## Calculated maximum shift of a host atom, maximum gap near the Fermi level and outward shift of the neighbours for selenium vacancies

The table lists 12 selenium vacancies together with their maximum shift of a host atom, maximum gap near the Fermi level and outward shift of the neighbours. All values were calculated with PBE+D3(BJ) in VASP.

```
crystal,crystal structure,defect,max. shift of a host atom (Å),max. gap near the Fermi level (eV),mean outward shift of neighbours (Å)
GaInTeSe,P-6m2,"Se vacancy, cell of 31 atoms",0.82,0.24,0.80
PtSnSe2S2,Pm,"Se vacancy (site 2 of 4), cell of 23 atoms",0.69,0.23,-0.03
PtSn3Se8,P2/m,"Se vacancy (site 3 of 4), cell of 23 atoms",0.55,0.35,0.02
GaInSe2,P-6m2,"Se vacancy (next to 3 Ga), cell of 31 atoms",0.43,0.29,-0.11
ZrHf3Se3S5,Pm,"Se vacancy (site 3 of 3), cell of 35 atoms",0.36,0.74,0.32
Al2TeSe,R3m,"Se vacancy, cell of 27 atoms",0.34,0.61,-0.30
SnSeS,P3m1,"Se vacancy, +0.8% biaxial strain in the (0001) plane, cell of 26 atoms",0.22,0.35,0.21
WSeS,P-6m2,"Se vacancy, cell of 23 atoms",0.10,0.69,-0.08
WSe2,P6_3/mmc,"Se vacancy, +0.8% biaxial strain in the (0001) plane, cell of 23 atoms",0.10,0.46,-0.08
W2MoSe2S4,P3m1,"Se vacancy (site 1 of 2), cell of 35 atoms",0.09,0.22,-0.08
MoSe2,P6_3/mmc,"Se vacancy, cell of 23 atoms",0.06,0.23,-0.05
MoSeS,P3m1,"Se vacancy (site 4 of 4), cell of 35 atoms",0.04,0.20,-0.03
```

Put the maximum shift of a host atom column next to the maximum gap near the Fermi level column and no pattern appears. In this set there is no clear link between them.